## Results for crystals that contain silicon, mean nearest-neighbour distance, formation energy and density

This table covers 8 crystals that contain silicon. For each, the mean nearest-neighbour distance, formation energy and density were computed with LDA. CP2K was used.

```
crystal,mean nearest-neighbour distance (Å),formation energy (eV/atom),density (g/cm³)
SiGe5Sn3C9 (P31m),1.96,0.54,6.3
SiSn (CsCl type),2.97,0.52,6.1
SiGe (C2/c),2.36,0.15,4.5
SiSnAsP (R3m),2.37,0.11,4.9
SiPbAsP (R3m),2.35,0.06,5.3
La2Sc2Si3 (P-6m2),2.66,-0.31,3.9
ZrTiSi2Ge2 (F222),2.61,-0.54,6.1
Si3Sn3N8 (Cc),1.79,-0.67,5.0
```

Between mean nearest-neighbour distance and density, no clear connection appears in this table. The volumes from LDA are usually slightly too small compared with measured values. This makes the densities slightly too high.